### Work function, density of states near the Fermi level and surface energy of films with (010) faces

The following table gives calculated values of work function, density of states near the Fermi level and surface energy for 6 films with (010) faces. All calculations used PBE and were run in CP2K.

```
crystal        crystal structure    film  work function (eV)  DOS within 0.2 eV of the Fermi level (states/eV per atom)  surface energy (J/m²)
NiPdSiGe(010)             Pmc2_1  12.1 Å               4.321                                                      0.460                   1.42
ZrSn2(010)                  Fddd  12.1 Å               4.424                                                      0.559                   1.06
LuRuB4(010)                 Pbam   5.7 Å               4.457                                                      0.378                   2.96
TaNbN2(010)               Pmc2_1   5.7 Å               4.651                                                      0.412                   1.61
NiAs2(010)                  Pnnm  14.4 Å               4.667                                                      0.464                   0.94
PtSi(010)                   Pnma   3.6 Å               5.069                                                      0.602                   1.13
```

The highest density of states near the Fermi level in the table belongs to PtSi(010), with 0.602 states/eV per atom. The lowest belongs to LuRuB4(010), with 0.378 states/eV per atom. The surface energy and the density of states near the Fermi level tend to run in opposite directions: where the surface energy is higher, the density of states near the Fermi level is usually lower. Compare PtSi(010) and NiAs2(010): the surface energy is 1.13 J/m² for PtSi(010) and 0.94 J/m² for NiAs2(010), so PtSi(010) has the higher surface energy. Its density of states near the Fermi level, however, is higher: 0.602 states/eV per atom against 0.464 states/eV per atom.